GPAW calculations at the PW91 level were carried out for 16 crystals of space group P3m1, and the resulting minimum direct gaps are tabulated below. Prior to these calculations, all structures were relaxed using r2SCAN. Unlike the other values, the mean atomic mass follows from the chemical formula.

| crystal | minimum direct gap (eV) | mean atomic mass (u) |
|---|---|---|
| BaGaGeH | 0.218 | 70.2 |
| Cd4Te3Se | 0.332 | 113.9 |
| GeSn2Te2Se | 0.431 | 107.4 |
| SrGaGeH | 0.498 | 57.7 |
| Zn2TeSe | 0.523 | 84.3 |
| Al2In3BN6 | 0.626 | 41.1 |
| ZnSiN2 | 0.753 | 30.4 |
| ZrSiC2 | 0.895 | 35.8 |
| MgZnCd4S6 | 1.366 | 61.0 |
| HfSiC2 | 1.373 | 57.6 |
| Zn2SeS | 1.423 | 60.4 |
| B3SbAs2 | 1.527 | 50.7 |
| Y3Al2BN6 | 1.992 | 34.6 |
| Zn2BeSeS2 | 2.077 | 47.1 |
| Sc3Al2BN6 | 2.681 | 23.6 |
| Al2Ga3BN6 | 2.943 | 29.8 |

The largest minimum direct gap in the table is found for Al2Ga3BN6 (2.943 eV), the smallest for BaGaGeH (0.218 eV). Where the mean atomic mass is higher, the minimum direct gap is, as a rule, smaller. Against this trend, the minimum direct gap of Zn2SeS (1.423 eV) is larger than that of Al2In3BN6 (0.626 eV), even though the mean atomic mass of Zn2SeS (60.4 u) is higher than that of Al2In3BN6 (41.1 u).